Table of distance to the site's neighbours, change in volume per atom, substitution energy and maximum gap near the Fermi level for magnesium-doped crystals

The distance to the site's neighbours, change in volume per atom, substitution energy and maximum gap near the Fermi level listed here for 10 magnesium-doped crystals are calculated values (PBEsol, GPAW 26.7.0).

| crystal | crystal structure | defect | mean distance to neighbours (Å) | change in volume (%) | substitution energy (eV) | max. gap near the Fermi level (eV) |
|---|---|---|---|---|---|---|
| Zn3Cd2S5 | R3m | Mg-doped, cell of 30 atoms | 2.451 | 1.12 | −1.248 | 1.42 |
| Cu2O | Pn-3m | Mg-doped, cell of 24 atoms | 1.914 | 2.13 | −1.542 | 0.52 |
| LiC | Immm | Mg-doped, cell of 32 atoms | 2.338 | −0.34 | 0.959 | 2.97 |
| Al2AsP | R3m | Mg-doped, +0.5% biaxial strain in the (0001) plane, cell of 28 atoms | 2.540 | 1.07 | 1.070 | 1.22 |
| Cd2SeS | P3m1 | Mg-doped, cell of 36 atoms | 2.508 | −0.44 | −1.465 | 0.59 |
| NaH | rock salt | Mg-doped, cell of 32 atoms | 2.090 | −0.06 | 1.326 | 2.93 |
| Al5Ga2As7 | C2 | Mg-doped, cell of 28 atoms | 2.568 | 1.00 | 0.524 | 1.35 |
| GaAlAs2 | P3m1 | Mg-doped, cell of 32 atoms | 2.542 | 0.82 | 0.728 | 0.82 |
| AlInAsP | Pm | Mg-doped, cell of 24 atoms | 2.517 | −0.73 | 0.106 | 0.98 |
| Al6As5P | Pm | Mg-doped, cell of 24 atoms | 2.536 | 1.34 | 0.903 | 1.19 |

The table shows no clear relation between distance to the site's neighbours and substitution energy. Reference for defect energies: neutral defects, atoms exchanged with the pure elements.